**Computed maximum atomic spin moments for crystals of space group P-1 that contain oxygen**

For 15 crystals of space group P-1 that contain oxygen, we calculated the maximum atomic spin moments with r2SCAN, using VASP 6.6.1, and the results are collected in the table below. All structures had previously been relaxed with PBE+U, a different method from the one used for the properties. The column for mean atomic mass is derived from each formula and does not depend on the calculations.

```
crystal,mean atomic mass (u),max. spin moment of an atom (μB)
Ni3PtBi2O8,65.51,1.58
CoNi3Bi4O12,63.15,2.68
CsCoW2O8,57.29,3.11
Cs2Fe2Ru2O7,53.20,3.71
Rb6FeGe2O8,49.52,3.63
VAg2AsO6,43.76,0.00
YCrSnO5,42.45,1.02
Zr2V6PbO18,36.42,1.03
Ba3V2P4O18,34.29,0.00
LiFeMo2O8,31.89,4.14
VFe2CoO6,31.76,4.00
Sr2MnS3O9,31.36,4.56
V4Mn2Fe3O18,28.49,4.08
K4CoSi2O7,27.39,2.62
V2CdP4O14,26.77,1.88
```

The maximum atomic spin moment does not follow the mean atomic mass in any evident way across this set. For the 5 crystals that contain iron, the mean maximum atomic spin moment comes to 3.91 μB, against 1.85 μB for all others.